Crystals of space group P4/mmm that contain oxygen: Debye temperature and shear modulus

The calculations used SevenNet-l3i5 in SevenNet and cover 11 crystals of space group P4/mmm that contain oxygen. For each, the table gives the Debye temperature and shear modulus.

```
crystal    elastic Debye temperature (K)  shear modulus (GPa)
RbLiTa2O6                         534.26                  101
Ba2ZrTiO6                         540.08                   92
NaLaSi2O6                         644.46                   92
RbLaHf2O6                         460.85                   90
Mg3ZnO4                           704.72                   89
Ba2HfNbO6                         453.17                   81
Ba2TiPbO6                         443.78                   78
Ce3ZrO8                           473.55                   76
BaSrRu2O6                         432.76                   62
Ca2ZnCdO4                         489.77                   62
ZrHfGe2O6                         433.65                   59
```

There is a tendency for the Debye temperature to be higher where the shear modulus is higher. RbLiTa2O6 and Mg3ZnO4 run against this tendency. RbLiTa2O6 has the higher shear modulus of the two (101 GPa against 89 GPa), yet its Debye temperature is lower (534.26 K against 704.72 K).